### Results for films that contain oxygen: ionisation energy, band gap and electron affinity

This table gives the ionisation energy, band gap and electron affinity of 11 films that contain oxygen. All values were calculated with HSEsol using VASP 6.6.1. The crystal structures had been relaxed with HSE06 before these calculations.

```
crystal           crystal structure    film  ionisation energy (eV)  band gap (eV)  electron affinity (eV)
SnO2(101)                    rutile   5.3 Å                   8.454           2.37                   6.084
TaNO(100)                    P2_1/c  14.7 Å                   7.647           2.66                   4.990
Ga2O3(010)                     Pbcn   5.0 Å                   7.630           2.87                   4.765
ZnMoO4(001)                    P2/c   9.7 Å                   8.988           4.62                   4.365
NbAlO4(010)                P2_12_12   9.9 Å                   7.693           3.90                   3.788
GaSiO3(11-20)                 P-31m   9.4 Å                   8.233           4.70                   3.535
SiO2(001)                    rutile   9.4 Å                   7.940           4.45                   3.490
Mg2ZnCdO4(11-20)               P3m1   5.0 Å                   6.407           3.06                   3.345
ZnAlNO(100)                  Pca2_1   5.5 Å                   6.135           3.27                   2.864
KTlO(010)                      C2/m   3.6 Å                   4.672           2.53                   2.138
CaAl2O4(010)                 P2_1/m   7.5 Å                   6.421           5.37                   1.050
```

Crystals with a larger electron affinity tend to have a higher ionisation energy as well, although the trend is not without exceptions. For TaNO(100) and GaSiO3(11-20), the trend is reversed: TaNO(100) has the larger electron affinity of the two (4.990 eV and 3.535 eV), but the ionisation energy of TaNO(100) (7.647 eV) is lower than that of GaSiO3(11-20) (8.233 eV). The lowest ionisation energy in this set is that of KTlO(010) (4.672 eV), and the highest is that of ZnMoO4(001) (8.988 eV).